# Crystals of space group P3m1: net spin moments per atom

Below are 6 crystals of space group P3m1. Their net spin moments per atom were calculated with r2SCAN+rVV10. The program was the unnamed code. The structures used here come from an earlier relaxation with rVV10. Note the difference between the columns. The mean atomic mass follows from the formula, not from the calculations.

| crystal | net moment per atom (μB) | mean atomic mass (u) |
|---|---|---|
| TaReTeSe3 | 0.1 | 122 |
| VGe2BiS5 | 0.2 | 63 |
| In3Co2Au3 | 0.4 | 132 |
| VTeS | 0.4 | 70 |
| Cd2FeBr5Cl | 0.4 | 80 |
| V2Ge2Te5 | 0.5 | 98 |

The largest net spin moment per atom in the table belongs to V2Ge2Te5, at 0.5 μB. The smallest belongs to TaReTeSe3, at 0.1 μB. Compare the net spin moment per atom with the mean atomic mass. No clear pattern appears.